For 11 crystals of space group Fmmm, the mean nearest-neighbour distance and density were calculated with HSE06 using the unnamed code, and the results are given below. Mean atomic masses were taken from the formulas and did not come from the calculations.

| crystal | mean nearest-neighbour distance (Å) | mean atomic mass (u) | density (g/cm³) |
|---|---|---|---|
| Mn3CuO4 | 1.934 | 37 | 5.361 |
| Ni3CuO4 | 1.874 | 38 | 6.320 |
| TiMoSi | 2.532 | 57 | 6.517 |
| ZrMoSi | 2.609 | 72 | 7.378 |
| AlCu5Hg2 | 2.598 | 93 | 10.677 |
| GaCu5Hg2 | 2.598 | 99 | 11.226 |
| ZrTaSi | 2.670 | 100 | 9.589 |
| Sn | 3.275 | 119 | 7.328 |
| In3Ru2Pb | 2.751 | 126 | 9.767 |
| HfTaSi | 2.657 | 129 | 12.538 |
| InRu2Pb3 | 2.816 | 156 | 11.329 |

Sn had the largest mean nearest-neighbour distance in the table (3.275 Å), and Ni3CuO4 had the smallest mean nearest-neighbour distance (1.874 Å). A larger mean nearest-neighbour distance generally went together with a higher mean atomic mass. Sn and HfTaSi did not follow this tendency. Sn had the larger mean nearest-neighbour distance of the two (3.275 Å against 2.657 Å), but its mean atomic mass of 119 u was lower than the 129 u of HfTaSi. A similar mean nearest-neighbour distance did not mean a similar mean atomic mass: ZrMoSi and HfTaSi had 2.609 Å and 2.657 Å, yet 72 u and 129 u.